This section collects longitudinal speed of sound, density and bulk modulus for 8 crystals of two elements. All values are my own HSE06 results from the unnamed code.

| crystal | longitudinal speed of sound (km/s) | density (g/cm³) | bulk modulus (GPa) |
|---|---|---|---|
| AuSi (NiAs type) | 3.66 | 10.5 | 114 |
| RhPb (NiAs type) | 3.80 | 12.7 | 128 |
| IrGe (Pnma) | 4.29 | 14.3 | 184 |
| TaPd (R-3m) | 4.35 | 14.6 | 204 |
| AlAg (WC type) | 4.65 | 6.7 | 94 |
| ZnO (wurtzite) | 6.05 | 5.7 | 145 |
| FeSi2 (P4/mmm) | 8.97 | 5.2 | 214 |
| Mg2C (antifluorite) | 9.27 | 2.5 | 100 |

I find the largest value of density for TaPd, 14.6 g/cm³, and the smallest for Mg2C, 2.5 g/cm³. As a rule, a higher density goes with a lower longitudinal speed of sound here, with some exceptions. TaPd goes against this. Its density is higher than that of AuSi (14.6 g/cm³ against 10.5 g/cm³), yet its longitudinal speed of sound is higher (4.35 km/s against 3.66 km/s).